Crystals of space group Pm and their calculated Poisson's ratio, shear modulus and mean nearest-neighbour distance

Listed below are Poisson's ratio, shear modulus and mean nearest-neighbour distance for 8 crystals of space group Pm. None of the values is measured, since all come from PET-OMAD-S+D3(BJ) calculations in UPET.

```
crystal,Poisson's ratio,shear modulus (GPa),mean nearest-neighbour distance (Å)
SiGe4SnN8,0.287,71,1.82
Mg3Zn4CdS8,0.358,22,2.34
Mg3Zn2Cd3S8,0.372,18,2.38
Mg3ZnCd4S8,0.380,17,2.41
Mg3Cd5S8,0.387,15,2.45
Mo4Te2Se5S,0.242,43,2.51
Mo4Te5S3,0.239,42,2.51
Bi4Sb4Te6Se3S3,0.300,22,2.90
```

The data show a tendency for the Poisson's ratio and the shear modulus to move in opposite directions. A crystal with a higher Poisson's ratio mostly has a lower shear modulus. The trend does not hold for SiGe4SnN8 relative to Mo4Te5S3. The Poisson's ratio is higher for SiGe4SnN8 (0.287) than for Mo4Te5S3 (0.239). The shear modulus of SiGe4SnN8 (71 GPa) is nonetheless higher than that of Mo4Te5S3 (42 GPa). Mg3Cd5S8 shows the highest Poisson's ratio in the table, with 0.387. Mo4Te5S3 lies at the other end, with 0.239. A mean Poisson's ratio of 0.374 is found for the 4 crystals that contain cadmium. The other crystals give a mean of 0.267.